Listed below are 7 sheets that contain oxygen with their energy above the bulk and band gap, all calculated with PBE+D3 using CP2K.

```
crystal            form  energy above the bulk (J/m²)  band gap (eV)
Sr2CuI2O2      2 layers                         0.306           0.00
Bi2S2O     single layer                         0.675           0.99
ZnSn3O4        2 layers                         0.373           1.49
Ge2CO2         2 layers                         0.394           1.55
PbO            2 layers                         0.348           2.27
AlHO2          2 layers                         1.169           4.86
AlClO          3 layers                         0.244           5.68
```

The table shows no clear relation between the energy above the bulk and the band gap. Of all entries, AlClO has the largest band gap (5.68 eV) and Sr2CuI2O2 the smallest band gap (0.00 eV).